We begin with a table of 8 films with (001) faces. It shows the band gap and electron affinity of each crystal, calculated in CP2K with PBE. Before these calculations were made, the structures were relaxed with LDA.

```
crystal        crystal structure    film  band gap (eV)  electron affinity (eV)
Na4Br2O(001)              I4/mmm   7.3 Å            2.2                    2.04
MgTi2O5(001)                Cmcm   4.9 Å            2.8                    3.17
SiO2(001)               P4_12_12   8.6 Å            3.8                    4.12
AlGaInN3(001)               P2_1  14.6 Å            1.8                    4.29
PdAs2(001)                  Pa-3   6.0 Å            0.2                    4.52
TiO2(001)               I4_1/amd   9.5 Å            1.5                    4.60
RuP4(001)                    P-1  11.6 Å            0.2                    4.79
AgTcO4(001)               I4_1/a   8.3 Å            1.1                    5.74
```

Of the crystals in the table, AgTcO4(001) has the largest electron affinity, 5.74 eV, and Na4Br2O(001) has the smallest, 2.04 eV. When we compare band gap and electron affinity, we find that they tend to move in opposite directions: a larger band gap mostly goes with a smaller electron affinity. Not every crystal fits this picture. For SiO2(001) the band gap is 3.8 eV, which is larger than the 2.2 eV of Na4Br2O(001), but for Na4Br2O(001) the electron affinity is 2.04 eV, and that of SiO2(001), 4.12 eV, is larger.